Below are calculated values of the degree of spin polarisation near the Fermi level and maximum atomic spin moment for 8 crystals of three elements. The method is PW91, and the program is VASP. The geometry of each crystal was relaxed beforehand, using PBEsol. The mean atomic mass in the table was not calculated. It is taken from the formula.

```
crystal    structure  degree of spin polarisation (%)  mean atomic mass (u)  max. spin moment of an atom (μB)
NiCuAg          P3m1                               15                 76.70                              0.16
ScTiCu2         Pmm2                               22                 54.98                              0.28
Co3Cu3Sn2        R3m                               57                 75.61                              1.34
Co3Ag3Sb2       P4mm                               49                 92.99                              1.48
FeCoB2        P2_1/m                               66                 34.10                              0.97
NbMnAs2        P-3m1                               20                 74.42                              2.16
TaMnB2          Amm2                               34                 64.38                              1.63
MnCdBi2       P4/nmm                               42                146.33                              3.38
```

In this table, the mean atomic mass and the degree of spin polarisation near the Fermi level show no clear relation. Of all crystals in the table, FeCoB2 has the highest degree of spin polarisation near the Fermi level, at 66 %. The lowest degree of spin polarisation near the Fermi level belongs to NiCuAg, at 15 %. For NiCuAg and Co3Cu3Sn2, the mean atomic mass is nearly the same, 76.70 u against 75.61 u. The degree of spin polarisation near the Fermi level differs clearly, 15 % against 57 %. The 3 crystals that contain cobalt have a mean degree of spin polarisation near the Fermi level of 57 %. For the others, the mean is 27 %.